Using Quantum ESPRESSO 7.5 at the PBEsol level, I obtained the minimum optical phonon frequency and lattice parameter a for 8 crystals of space group Pmmn, as tabulated below. Unlike the other columns, the mean atomic mass requires no calculation and is derived from the formula alone.

\begin{tabular}{lrrr}
\hline
crystal & mean atomic mass (u) & min. optical phonon at Γ (cm⁻¹) & a (Å) \\
\hline
MgZnO2 & 30.4 & 127.66 & 3.0074 \\
MgCdO2 & 42.2 & 92.21 & 3.1265 \\
HfGeO4 & 52.5 & -140.03 & 3.3417 \\
ZrHfO4 & 55.6 & 42.49 & 3.5744 \\
MgHgO2 & 64.2 & 44.42 & 3.2163 \\
MgPbS2 & 73.9 & -72.50 & 3.8411 \\
Ta2S5 & 74.6 & 23.86 & 4.5792 \\
ZnPbS2 & 84.2 & -142.15 & 3.7091 \\
\hline
\end{tabular}

Crystals with a higher mean atomic mass tend to have a lower minimum optical phonon frequency. An exception: MgHgO2 has a higher mean atomic mass than HfGeO4 (64.2 u against 52.5 u), yet its minimum optical phonon frequency of 44.42 cm⁻¹ is higher than the −140.03 cm⁻¹ of HfGeO4. Along the series MgZnO2 127.66 cm⁻¹, MgCdO2 92.21 cm⁻¹, MgHgO2 44.42 cm⁻¹, the minimum optical phonon frequency falls at every step. Following common practice, I give imaginary phonon frequencies in the table as negative values, and each of them marks the structure as unstable in this form.